Each row is one of 12 crystals of space group P2_1/m, and the columns give its volume per atom and minimum optical phonon frequency as calculated with LDA using CP2K.

| crystal | volume per atom (Å³) | min. optical phonon at Γ (cm⁻¹) |
|---|---|---|
| ZrTiSi2 | 15.6 | 161 |
| MoO3 | 11.8 | 101 |
| SiGe | 20.6 | 85 |
| TiS3 | 17.2 | 75 |
| ZnSnO2 | 14.4 | 69 |
| SiGe3 | 21.2 | 57 |
| SbAsTe2Se | 27.5 | 49 |
| SiGeSn2 | 26.5 | 48 |
| InSbTe2Se | 28.8 | 46 |
| ScSbTe2Se | 28.4 | 45 |
| SnP2 | 21.3 | 36 |
| SnBiSbTe4 | 31.8 | 35 |

Among these crystals, MoO3 has the smallest volume per atom (11.8 Å³) and SnBiSbTe4 the largest (31.8 Å³). Where the volume per atom is larger, the minimum optical phonon frequency is usually lower. Not every pair follows this. For SiGe and ZnSnO2 the volume per atom is 20.6 Å³ and 14.4 Å³, and the minimum optical phonon frequency is 85 cm⁻¹ and 69 cm⁻¹, so SiGe has the larger volume per atom but the higher minimum optical phonon frequency. The 4 crystals that contain tellurium have a mean volume per atom of 29.1 Å³, the others one of 18.6 Å³.